**Maximum atomic spin moment and mean nearest-neighbour distance across a set of crystals that contain lanthanum**

Listed below are maximum atomic spin moment and mean nearest-neighbour distance of 17 crystals that contain lanthanum. Every value was calculated with PBEsol using GPAW 26.7.0.

| crystal | max. spin moment of an atom (μB) | mean nearest-neighbour distance (Å) |
|---|---|---|
| LaCeMg2 (Heusler) | 0.7 | 3.33 |
| LaCeCl6 (P-6) | 0.9 | 2.89 |
| Li3LaMn2 (P6/mmm) | 3.4 | 2.74 |
| LaMn4Zn8 (I4/mmm) | 2.5 | 2.61 |
| LaMnSi (P4/nmm) | 1.8 | 2.60 |
| LaCoPtSi2 (I-4m2) | 0.9 | 2.55 |
| LaNi4Au (P-6m2) | 0.3 | 2.54 |
| LaCeCo2Si2 (P4mm) | 0.5 | 2.53 |
| LaNi5 (P6/mmm) | 0.3 | 2.49 |
| BaSrLaRuO6 (R3) | 2.0 | 2.13 |
| La2TiBiO6 (R3) | 0.2 | 2.10 |
| LaVO3 (cubic perovskite) | 0.5 | 2.08 |
| LaYV2O6 (Pmn2_1) | 1.7 | 2.05 |
| LaCoO3 (cubic perovskite) | 1.2 | 2.05 |
| La3Al2FeO9 (P4/mmm) | 2.2 | 2.05 |
| LaCrTeO6 (P-31c) | 2.6 | 2.00 |
| LaFeAs2O6 (R3m) | 3.9 | 1.88 |

The maximum atomic spin moment is largest for LaFeAs2O6 (3.9 μB) and smallest for La2TiBiO6 (0.2 μB). Here, knowing the mean nearest-neighbour distance of a crystal says little about its maximum atomic spin moment. The mean nearest-neighbour distance hardly separates BaSrLaRuO6 (2.13 Å) from La2TiBiO6 (2.10 Å). Their maximum atomic spin moment, however, does: 2.0 μB for BaSrLaRuO6 and 0.2 μB for La2TiBiO6.